**Calculated change in volume per atom and distance to the site's neighbours of point defects in crystals that contain magnesium**

Listed below are 17 point defects in crystals that contain magnesium together with their change in volume per atom and distance to the site's neighbours. These quantities were computed at the SevenNet-l3i5+D3(BJ) level, and SevenNet was used for all calculations.

```
crystal       crystal structure                      defect  change in volume (%)  mean distance to neighbours (Å)
Mg6CdO7                    R-3m                    14.3% Cl                 15.95                           2.6366
BaLi2MgAsPO8                 P3                      25% Hg                  5.48                           2.5440
Mg2TiSiO6                    R3  In-doped, cell of 40 atoms                  4.67                           2.1436
MgZnCd2O4                    Pm                    6.25% As                  3.98                           2.4356
MgScGaSnN4                   Pm  Si-doped, cell of 32 atoms                  3.86                           2.4666
La2MgCoO6                   R-3  Rh-doped, cell of 40 atoms                  2.11                           2.0019
MgVO3                      Cmcm   S-doped, cell of 40 atoms                  1.92                           2.0346
Mg3SeS2                    P3m1  In-doped, cell of 24 atoms                  1.80                           2.5594
MgZnGe2O6                    R3   F-doped, cell of 40 atoms                  1.57                           2.1199
MgCdHgTe3                  P3m1  Na-doped, cell of 24 atoms                  1.38                           2.8929
MgCdSe2                  P6_3mc                    6.25% Br                  1.02                           2.8077
MgZn2CdS4                  Amm2  In-doped, cell of 32 atoms                  0.98                           2.5044
Mg6SeS5                    P3m1  As-doped, cell of 48 atoms                 -0.01                           2.4531
Mg3Nb6O11                 P-3m1  Mo-doped, cell of 40 atoms                 -0.12                           2.3469
MgHg3Te4                  I-42m  Sb-doped, cell of 32 atoms                 -0.34                           2.7482
Mg3ZnTe4                  P-43m  Cl-doped, cell of 32 atoms                 -0.73                           2.8544
MgSe                   wurtzite                     6.25% S                 -0.99                           2.4556
```

Within this set, the distance to the site's neighbours and the change in volume per atom appear to be unrelated. The mean distance to the site's neighbours amounts to 2.8318 Å for the 3 crystals that contain tellurium and to 2.3936 Å for the others.